This table summarises the band gap and lattice parameter a of 11 crystals of space group P-43m that contain tellurium. The values are not measured but were calculated with r2SCAN in GPAW.

| crystal | band gap (eV) | a (Å) |
|---|---|---|
| SrLi3GaTe4 | 1.17 | 6.57 |
| Hg3PbTe4 | 0.19 | 6.76 |
| SrLi3InTe4 | 1.48 | 6.74 |
| Mg3ZnTe4 | 2.43 | 6.37 |
| Hg4TeSe3 | 0.00 | 6.30 |
| ZnCd3Te4 | 1.29 | 6.43 |
| SrLi3ScTe4 | 2.36 | 6.76 |
| SrLi3AlTe4 | 1.98 | 6.57 |
| Hg4Te3Se | 0.00 | 6.49 |
| Zn4TeSe3 | 1.62 | 5.77 |
| Li3SbTe4 | 1.11 | 6.81 |

Of the crystals listed, Li3SbTe4 has the largest lattice parameter a, at 6.81 Å, and Zn4TeSe3 the smallest lattice parameter a, at 5.77 Å. Comparing the lattice parameter a with the band gap across the table reveals no consistent pattern. Separating out the 3 crystals that contain selenium gives a mean lattice parameter a of 6.19 Å for this group and 6.63 Å for the others. For Hg3PbTe4 and SrLi3InTe4 the lattice parameter a is practically the same (6.76 Å and 6.74 Å), whereas the band gap is not (0.19 eV and 1.48 eV).